# Crystals that contain oxygen and their calculated effective electron mass and minimum direct gap

The effective electron mass and minimum direct gap given here for 9 crystals that contain oxygen were obtained by calculation, with SCAN as the method and VASP as the code. Structural relaxation was carried out earlier with rev-vdW-DF2, and the relaxed structures served as input for these calculations.

```
crystal	structure	electron mass (mₑ)	minimum direct gap (eV)
SnO	Pmn2_1	0.3	2.3
GeSnO2	Pmc2_1	0.4	1.9
MgPbO2	P4mm	0.4	1.9
GeSnO2	Cmc2_1	0.4	2.4
MgSn3O4	P4mm	0.5	2.1
CdSnO2	P4/nmm	0.5	1.4
MgGeO2	P4mm	0.6	1.1
CdSn3O4	P4mm	0.9	1.4
ZnGeSn2O4	Cm	1.5	1.4
```

As a broad tendency, the crystals with a larger effective electron mass are the ones with a smaller minimum direct gap, though not in every case. Not every pair fits the tendency. The effective electron mass of ZnGeSn2O4 (1.5 mₑ) is larger than that of MgGeO2 (0.6 mₑ), but the minimum direct gap of ZnGeSn2O4, 1.4 eV, is larger than the 1.1 eV found for MgGeO2. Among all entries, ZnGeSn2O4 shows the largest effective electron mass and SnO the smallest effective electron mass, with values of 1.5 mₑ and 0.3 mₑ respectively.